### Calculated formation energy and mean nearest-neighbour distance for crystals of space group P3m1

Calculated formation energy and mean nearest-neighbour distance are given for 9 crystals of space group P3m1. The calculations were done with rVV10 in the unnamed code. The mean atomic mass is not a result of the calculations. It follows from the formula.

```
crystal,formation energy (eV/atom),mean atomic mass (u),mean nearest-neighbour distance (Å)
Ta3WTe3Se5,-0.4540,125,2.689
Re4Te3Se3S2,0.0313,119,2.561
GaGeSnSbTe5,-0.1539,113,3.018
SbAs5Te7Se2,-0.0296,103,2.905
Re2SeS3,-0.2755,91,2.445
GaGeSnSbSe5,-0.3225,86,2.820
Ti3WTe2Se5S,-0.7237,84,2.626
GaGeSnSbS5,-0.4579,60,2.688
SnGeSiC,0.4465,58,2.252
```

The formation energy and the mean nearest-neighbour distance are not related in any clear way here. Of all entries, the formation energy of SnGeSiC is highest (0.4465 eV/atom). That of Ti3WTe2Se5S is lowest (-0.7237 eV/atom).